**Calculated density of states near the Fermi level, formation energy and mean nearest-neighbour distance for crystals that contain tungsten**

The table below lists the density of states near the Fermi level, formation energy and mean nearest-neighbour distance of 19 crystals that contain tungsten, which I calculated with PBE in VASP.

```json
[
  {"crystal": "CuW (CsCl type)", "DOS within 0.2 eV of the Fermi level (states/eV per atom)": 1.1, "formation energy (eV/atom)": 0.63, "mean nearest-neighbour distance (Å)": 2.630},
  {"crystal": "Ag3W (I4/mmm)", "DOS within 0.2 eV of the Fermi level (states/eV per atom)": 1.0, "formation energy (eV/atom)": 0.85, "mean nearest-neighbour distance (Å)": 2.846},
  {"crystal": "CrW2N3 (P-6m2)", "DOS within 0.2 eV of the Fermi level (states/eV per atom)": 0.8, "formation energy (eV/atom)": -0.24, "mean nearest-neighbour distance (Å)": 2.145},
  {"crystal": "TiWSe2 (P-3m1)", "DOS within 0.2 eV of the Fermi level (states/eV per atom)": 0.7, "formation energy (eV/atom)": -0.27, "mean nearest-neighbour distance (Å)": 2.591},
  {"crystal": "TiWC (R3m)", "DOS within 0.2 eV of the Fermi level (states/eV per atom)": 0.7, "formation energy (eV/atom)": -0.40, "mean nearest-neighbour distance (Å)": 2.111},
  {"crystal": "NbWC2 (Pmm2)", "DOS within 0.2 eV of the Fermi level (states/eV per atom)": 0.6, "formation energy (eV/atom)": -0.18, "mean nearest-neighbour distance (Å)": 2.217},
  {"crystal": "Nb2WMo2 (Fmm2)", "DOS within 0.2 eV of the Fermi level (states/eV per atom)": 0.6, "formation energy (eV/atom)": -0.05, "mean nearest-neighbour distance (Å)": 2.743},
  {"crystal": "TaWC (R3m)", "DOS within 0.2 eV of the Fermi level (states/eV per atom)": 0.5, "formation energy (eV/atom)": -0.25, "mean nearest-neighbour distance (Å)": 2.146},
  {"crystal": "W2Si3 (Fmmm)", "DOS within 0.2 eV of the Fermi level (states/eV per atom)": 0.5, "formation energy (eV/atom)": 0.27, "mean nearest-neighbour distance (Å)": 2.572},
  {"crystal": "ZrWN2 (P6_3/mmc)", "DOS within 0.2 eV of the Fermi level (states/eV per atom)": 0.5, "formation energy (eV/atom)": -0.75, "mean nearest-neighbour distance (Å)": 2.231},
  {"crystal": "HfW3N4 (Cmmm)", "DOS within 0.2 eV of the Fermi level (states/eV per atom)": 0.5, "formation energy (eV/atom)": -0.27, "mean nearest-neighbour distance (Å)": 2.161},
  {"crystal": "HfWSi2 (P-6m2)", "DOS within 0.2 eV of the Fermi level (states/eV per atom)": 0.5, "formation energy (eV/atom)": -0.22, "mean nearest-neighbour distance (Å)": 2.619},
  {"crystal": "NbW2 (Fmmm)", "DOS within 0.2 eV of the Fermi level (states/eV per atom)": 0.5, "formation energy (eV/atom)": -0.06, "mean nearest-neighbour distance (Å)": 2.750},
  {"crystal": "VWO4 (Cmmm)", "DOS within 0.2 eV of the Fermi level (states/eV per atom)": 0.4, "formation energy (eV/atom)": -2.15, "mean nearest-neighbour distance (Å)": 1.966},
  {"crystal": "HfW2MoN4 (P-3m1)", "DOS within 0.2 eV of the Fermi level (states/eV per atom)": 0.4, "formation energy (eV/atom)": -0.53, "mean nearest-neighbour distance (Å)": 2.205},
  {"crystal": "NaCrWS4 (P2/m)", "DOS within 0.2 eV of the Fermi level (states/eV per atom)": 0.3, "formation energy (eV/atom)": -0.71, "mean nearest-neighbour distance (Å)": 2.459},
  {"crystal": "V2WCN2 (P3m1)", "DOS within 0.2 eV of the Fermi level (states/eV per atom)": 0.2, "formation energy (eV/atom)": -0.75, "mean nearest-neighbour distance (Å)": 2.107},
  {"crystal": "NbNiWSi6 (I4mm)", "DOS within 0.2 eV of the Fermi level (states/eV per atom)": 0.2, "formation energy (eV/atom)": -0.31, "mean nearest-neighbour distance (Å)": 2.471},
  {"crystal": "La2WMoN6 (Pmm2)", "DOS within 0.2 eV of the Fermi level (states/eV per atom)": 0.1, "formation energy (eV/atom)": -0.96, "mean nearest-neighbour distance (Å)": 2.019}
]
```

Ag3W has the largest mean nearest-neighbour distance in the table, 2.846 Å, and VWO4 has the smallest mean nearest-neighbour distance, 1.966 Å. On the whole, the mean nearest-neighbour distance is larger where the formation energy is higher. One pair that does not fit is CrW2N3 (formation energy -0.24 eV/atom, mean nearest-neighbour distance 2.145 Å) and NaCrWS4 (formation energy -0.71 eV/atom, mean nearest-neighbour distance 2.459 Å). The formation energy of CrW2N3 is higher, and still its mean nearest-neighbour distance is smaller. Likewise, NbWC2 does not follow the trend when set against TiWSe2: with -0.18 eV/atom its formation energy is higher than the -0.27 eV/atom of TiWSe2, and still its mean nearest-neighbour distance is smaller (2.217 Å vs. 2.591 Å).